VASP 6.6.1 was used with rev-vdW-DF2 to calculate the maximum atomic spin moments of 8 crystals that contain rhenium. The table gives the results. Relaxation of the structures was done first, with PBE+D3(BJ). The mean atomic mass is not a calculated result. It follows from the formula.

```
crystal    structure  max. spin moment of an atom (μB)  mean atomic mass (u)
ReSnTe2S2      P-6m2                             0.000                 104.0
TiReSe4        P-6m2                             0.108                  91.7
NbReW2S8        P3m1                             0.149                  75.3
ReWSeS3         P3m1                             0.223                  90.9
VReSe4         P-6m2                             0.250                  92.2
TiReMo2S8       P3m1                             0.438                  56.9
VReSeS3         P3m1                             0.438                  68.7
Ti2ReWS8        P3m1                             0.454                  60.2
```

The mean atomic mass tends to fall as the maximum atomic spin moment rises. It is mostly lower where the maximum atomic spin moment is larger. Check VReSe4 and NbReW2S8 for yourself. VReSe4 has the larger maximum atomic spin moment (0.250 μB, against 0.149 μB for NbReW2S8), yet its mean atomic mass (92.2 u) is higher than that of NbReW2S8 (75.3 u). Ti2ReWS8 has the largest maximum atomic spin moment in the table, at 0.454 μB. ReSnTe2S2 has the smallest, at 0.000 μB.